## Crystals that contain cadmium: mean nearest-neighbour distance and band gap

This entry holds the mean nearest-neighbour distance and band gap of 8 crystals that contain cadmium, as calculated with PBE in ABINIT 10.8.3.

| crystal | structure | mean nearest-neighbour distance (Å) | band gap (eV) |
|---|---|---|---|
| BaCd2Sb2 | P-3m1 | 3.0558 | 0.000 |
| CaCdC2O6 | R-3 | 1.5071 | 3.438 |
| InCd | CsCl type | 3.2298 | 0.000 |
| CdPbTe2 | P3m1 | 2.9394 | 0.841 |
| MgCd2Te3 | P6_3mc | 2.8458 | 1.018 |
| ZnCd3S4 | P-43m | 2.4484 | 1.192 |
| CdHgTeSe | R3m | 2.7501 | 0.000 |
| CdHgS2 | P3m1 | 2.5765 | 0.186 |

There is a tendency for the mean nearest-neighbour distance to go down as the band gap goes up, with some exceptions. CdPbTe2 and CdHgTeSe go against this tendency. CdPbTe2 has the larger band gap (0.841 eV against 0.000 eV), yet its mean nearest-neighbour distance is larger (2.9394 Å against 2.7501 Å).